# Elemental crystals: density and volume per atom

This file holds density and volume per atom for 7 elemental crystals. The values come from BLYP+D3(BJ) calculations run in the unnamed code.

| crystal | density (g/cm³) | volume per atom (Å³) |
|---|---|---|
| C (R-3m) | 2.26 | 8.8 |
| Pt (hcp) | 20.91 | 15.5 |
| Au (bcc) | 18.48 | 17.7 |
| Ge (diamond) | 5.15 | 23.4 |
| Ge (P6_3/mmc) | 5.14 | 23.4 |
| Sn (Immm) | 7.13 | 27.6 |
| Tl (hcp) | 11.15 | 30.4 |

The density does not follow the volume per atom in any clear way in these data. To get the density, divide the mean atomic mass (in u) by the volume per atom (in Å³). The factor 1.6605 converts the result to g/cm³. The volume per atom is largest for Tl and smallest for C. The values are 30.4 Å³ and 8.8 Å³.